Let's look at 11 crystals that contain cobalt. We use FLEUR with LDA to calculate their density of states near the Fermi level, degree of spin polarisation near the Fermi level and net spin moment per atom, and the table sums them up. We take the crystal structures as relaxed beforehand with PBEsol, and compute everything here on top of them. We don't compute the mean atomic mass. It follows directly from the chemical formula.

| crystal | DOS within 0.2 eV of the Fermi level (states/eV per atom) | degree of spin polarisation (%) | net moment per atom (μB) | mean atomic mass (u) |
|---|---|---|---|---|
| MnAl2CoPt4 (R-3m) | 1.0 | 55.99 | 0.700 | 118.5 |
| Co3Ni2Pd3 (Pmm2) | 1.2 | 73.91 | 0.939 | 76.7 |
| Co2Rh (CdI2 type) | 1.5 | 9.89 | 1.129 | 73.6 |
| FeCo3Cu3Mo (P-4m2) | 1.0 | 39.24 | 0.508 | 64.9 |
| Co3Ni2Cu3 (Pmm2) | 1.2 | 67.22 | 0.673 | 60.6 |
| Co2Ni (CdI2 type) | 1.0 | 62.28 | 1.230 | 58.9 |
| FeCo3 (Pmmm) | 1.3 | 23.58 | 1.715 | 58.2 |
| FeCo2 (P-3m1) | 1.6 | 15.27 | 1.642 | 57.9 |
| La2CoO4 (I4/mmm) | 0.4 | 70.56 | 0.219 | 57.2 |
| Co3PdB2 (Fmm2) | 1.2 | 52.41 | 0.368 | 50.8 |
| FeCo3Si4 (R3) | 0.7 | 14.08 | 0.046 | 43.1 |

If we scan the density of states near the Fermi level column, FeCo2 comes out on top and La2CoO4 ends up at the bottom. When the net spin moment per atom goes up, the density of states near the Fermi level mostly goes up with it.

Take MnAl2CoPt4 and Co3PdB2. The net spin moment per atom of MnAl2CoPt4 is larger, 0.700 μB against 0.368 μB, but its density of states near the Fermi level, 1.0 states/eV per atom, is lower than that of Co3PdB2, 1.2 states/eV per atom. Co2Ni and Co3Ni2Cu3 break the pattern too: Co2Ni has the larger net spin moment per atom (1.230 μB against 0.673 μB), yet its density of states near the Fermi level is lower, 1.0 states/eV per atom against 1.2 states/eV per atom.